**Results for crystals of four elements: volume per atom, minimum direct gap and density**

For this report I calculated the volume per atom, minimum direct gap and density of 14 crystals of four elements with PBEsol, using GPAW 26.7.0, and the results are collected in the table. The mean atomic mass follows from the formula of each crystal and was not obtained from the calculations.

```
crystal            mean atomic mass (u)  volume per atom (Å³)  minimum direct gap (eV)  density (g/cm³)
KLiMgTe2 (I-4m2)                     65                  30.0                     2.31            3.601
LiGeBO4 (I-4)                        22                  10.2                     4.86            3.598
K2AlTlBr6 (Fm-3m)                    79                  34.2                     3.01            3.832
Mg2TiSnO6 (R3)                       31                  10.8                     3.23            4.788
LiZr2BiSe6 (Pmm2)                    87                  28.4                     0.85            5.101
Pt2GeCO2 (Pc)                        84                  12.6                     0.65           11.151
Sc2BeP2Te (P-6m2)                    48                  23.4                     1.24            3.405
LuAlGa2O6 (R3)                       44                  10.3                     3.54            7.045
Na2Mg2CS (P4mm)                      23                  17.9                     0.87            2.140
InCuW2O8 (P2)                        56                  11.5                     0.71            8.097
Zn2Si2As3P (C2)                      55                  20.7                     1.03            4.444
ZnAl2SiN4 (Pm)                       25                  10.5                     2.39            4.036
ScAlCu2O4 (C2/m)                     33                  11.3                     2.02            4.821
Zn2CdHgTe4 (P3m1)                   119                  30.9                     0.33            6.405
```

There is a rough trend in the table. The crystals with a larger volume per atom usually also have a higher mean atomic mass. An example that breaks the pattern is Na2Mg2CS compared with LuAlGa2O6. Its volume per atom (17.9 Å³) is larger than that of LuAlGa2O6 (10.3 Å³), and still its mean atomic mass (23 u) is lower than the 44 u of LuAlGa2O6. The comparison of Sc2BeP2Te with Pt2GeCO2 breaks the tendency too: Sc2BeP2Te has a larger volume per atom, 23.4 Å³ rather than 12.6 Å³, but a mean atomic mass that is lower, 48 u rather than 84 u. The volume per atom ranges from 10.2 Å³ for LiGeBO4 to 34.2 Å³ for K2AlTlBr6. I split the table into the 6 crystals that contain oxygen and the rest. The first group has a mean volume per atom of 11.1 Å³, the second one of 24.5 Å³.